## Table of degree of spin polarisation near the Fermi level and maximum atomic spin moment, crystals that contain chromium

6 crystals that contain chromium are listed below with their degree of spin polarisation near the Fermi level and maximum atomic spin moment. All values were calculated with RPBE in Quantum ESPRESSO 7.5. Before these calculations, each structure was relaxed with PBE.

| crystal | degree of spin polarisation (%) | max. spin moment of an atom (μB) |
|---|---|---|
| CrAuTe2 (P-3m1) | 32 | 3.270 |
| CrAuSe2 (P-3m1) | 41 | 3.052 |
| CrAs (Pnma) | 11 | 2.412 |
| TiCrMoN3 (P3m1) | 20 | 2.066 |
| ZrTiCrN3 (P3m1) | 4 | 2.037 |
| HfTiCrN3 (P3m1) | 4 | 1.942 |

In most cases, the maximum atomic spin moment is larger where the degree of spin polarisation near the Fermi level is higher. CrAuSe2 runs against this: its degree of spin polarisation near the Fermi level is higher than that of CrAuTe2 (41 % against 32 %), yet its maximum atomic spin moment is smaller (3.052 μB against 3.270 μB). Range of the maximum atomic spin moment: from 1.942 μB for HfTiCrN3 to 3.270 μB for CrAuTe2. Of the listed crystals, 3 contain titanium. Their mean maximum atomic spin moment is 2.015 μB, against 2.911 μB for the remainder.